Table of electron affinity, ionisation energy and band gap for films with (10-10) faces

Listed here are the electron affinity, ionisation energy and band gap of 16 films with (10-10) faces. All values were obtained from HSE06@PBE calculations run in GPAW 26.7.0. Geometries were taken from a previous relaxation with PBEsol.

| crystal | crystal structure | film | electron affinity (eV) | ionisation energy (eV) | band gap (eV) |
|---|---|---|---|---|---|
| Al6SeC3S2(10-10) | – | 10 Å, Al at the surface | 2.9 | 5.31 | 2.42 |
| CdSe(10-10) | – | 11 Å, Se at the surface | 4.3 | 6.22 | 1.94 |
| BaCl2(10-10) | P-62m | 20.8 Å | 1.9 | 7.81 | 5.93 |
| MgTe(10-10) | wurtzite | 4.0 Å | 2.7 | 6.30 | 3.63 |
| MgO(10-10) | – | 14 Å, Mg at the surface | 2.3 | 6.78 | 4.51 |
| SiGe3(10-10) | P6_3mc | 6.9 Å, H-capped | 3.2 | 4.91 | 1.68 |
| LiIO3(10-10) | P6_3 | 9.4 Å | 2.3 | 7.55 | 5.27 |
| BeO(10-10) | wurtzite | 18.7 Å | 1.1 | 8.45 | 7.38 |
| AlGa5N6(10-10) | P31m | 9.5 Å | 3.4 | 6.80 | 3.35 |
| AlP(10-10) | wurtzite | 13.4 Å | 3.7 | 6.16 | 2.49 |
| AlGa3In2As6(10-10) | P31m | 12.3 Å | 3.7 | 5.32 | 1.64 |
| GeC(10-10) | wurtzite | 8.4 Å, H-capped | 1.3 | 4.97 | 3.64 |
| KTlCl2(10-10) | P-3m1 | 3.7 Å | 2.2 | 6.44 | 4.26 |
| CsRbCl2(10-10) | P-3m1 | 12.0 Å | 1.5 | 7.28 | 5.80 |
| AlInO3(10-10) | P6_3/mmc | 8.5 Å | 4.0 | 6.99 | 3.03 |
| ZnO(10-10) | wurtzite | 5.6 Å | 4.4 | 7.37 | 2.99 |

The smallest electron affinity is obtained for BeO(10-10) (1.1 eV) and the largest electron affinity for ZnO(10-10) (4.4 eV). Electron affinity and band gap run roughly against each other: the crystals with a larger electron affinity mostly have a smaller band gap. An exception is found for AlInO3(10-10) and SiGe3(10-10): AlInO3(10-10) has the larger electron affinity of the two (4.0 eV against 3.2 eV), yet its band gap is larger (3.03 eV against 1.68 eV).